Below, change in volume per atom, distance to the site's neighbours and substitution energy for 11 point defects in crystals that contain nitrogen. All of it was calculated in the unnamed plane-wave code at the r2SCAN+rVV10 level.

| crystal | crystal structure | defect | change in volume (%) | mean distance to neighbours (Å) | substitution energy (eV) |
|---|---|---|---|---|---|
| Sc3InN4 | P4/mmm | O-doped, cell of 32 atoms | -0.2 | 2.3072 | -2.70 |
| Sc3Ga2InN6 | Cm | O-doped, cell of 24 atoms | 0.0 | 2.2676 | -2.17 |
| Hf3ZnN | Cmcm | C-doped, cell of 30 atoms | 0.6 | 2.2550 | 1.86 |
| W2N3 | P6_3/mmc | As-doped, cell of 40 atoms | 0.2 | 2.2478 | -0.19 |
| Zn2GaNO2 | Cmc2_1 | Pb-doped, cell of 36 atoms | 3.2 | 2.2120 | 3.94 |
| NbMoN2 | P-6m2 | Ti-doped, cell of 36 atoms | -0.4 | 2.1593 | -4.44 |
| CdSiN2 | Pna2_1 | P-doped, cell of 32 atoms | 4.2 | 2.1570 | 2.39 |
| BaHfN2 | P4/nmm | Ta-doped, cell of 32 atoms | -0.8 | 2.0637 | 1.50 |
| InN | wurtzite | Mn-doped, cell of 36 atoms | -1.3 | 1.9922 | 0.26 |
| Ag3SeNO3 | R3c | I-doped, cell of 32 atoms | 2.1 | 1.9253 | 2.57 |
| Y2C3N6 | C2/m | Se-doped, cell of 33 atoms | 5.0 | 1.7904 | 4.03 |

The change in volume per atom spans from Mn-doped InN, at -1.3 %, to Se-doped Y2C3N6, at 5.0 %. Crystals with a higher substitution energy tend to have a larger change in volume per atom as well, though not in every case.

Compare Ta-doped BaHfN2 and O-doped Sc3Ga2InN6. The substitution energy of Ta-doped BaHfN2 is higher (1.50 eV against -2.17 eV), but its change in volume per atom is smaller (-0.8 % against 0.0 %). Compare Mn-doped InN with O-doped Sc3InN4 as well. The substitution energy is higher for Mn-doped InN, 0.26 eV against -2.70 eV, yet the change in volume per atom of Mn-doped InN is smaller: -1.3 % against -0.2 % for O-doped Sc3InN4. For the 3 crystals that contain indium, the mean change in volume per atom comes to -0.5 %. The others average 1.8 %. The defects are neutral, and their energies refer to atoms exchanged with the pure elements.